# Table of maximum atomic spin moment and density of states near the Fermi level for point defects in crystals that contain iron

The following table gives calculated values of maximum atomic spin moment and density of states near the Fermi level for 16 point defects in crystals that contain iron. All calculations used r2SCAN and were run in VASP. All structures had been relaxed with PBEsol before these calculations were made.

```
crystal,crystal structure,defect,max. spin moment of an atom (μB),DOS within 0.4 eV of the Fermi level (states/eV per atom)
Fe2P,P-62m,16.7% Ni,2.40,0.5
Fe3Co2Ni,P4/mmm,"Fe-on-Ni antisite, cell of 24 atoms",2.97,0.7
FeNi3,Cu3Au type,"Pb-doped, cell of 32 atoms",3.16,0.7
Fe2W,P6_3/mmc,8.33% Hf,2.43,0.9
FeNi2,I4/mmm,20% Co,2.92,0.7
FePd3,Cu3Au type,"Ru-doped, cell of 32 atoms",3.50,0.8
FeCo,CsCl type,"Ru-doped, cell of 32 atoms",3.00,0.5
Fe5Co2Ni3,P4/mmm,20% Zn,2.90,0.7
TaFe2,cubic Laves,"Nb-doped, cell of 24 atoms",2.16,1.0
Fe3Sn,P6_3/mmc,"Co-doped, cell of 24 atoms",2.67,0.5
FeCu2GeS4,I-42m,"Ga-doped, cell of 32 atoms",3.34,0.2
Fe,bcc,"Nb-doped, cell of 32 atoms",2.60,0.7
FeNiB2,C2/m,"N interstitial, cell of 25 atoms",1.44,0.4
FeBi2,I4/mcm,"Cd-doped, cell of 24 atoms",2.82,0.6
ZrFe4P2,P4_2/mnm,"O-doped, cell of 28 atoms",2.26,0.7
Fe6NiPt,P4/mmm,"Ni-on-Pt antisite, cell of 32 atoms",2.98,0.7
```

The largest maximum atomic spin moment in the table belongs to Ru-doped FePd3, with 3.50 μB. The smallest belongs to the N interstitial in FeNiB2, with 1.44 μB. No clear trend connects the density of states near the Fermi level with the maximum atomic spin moment for these crystals.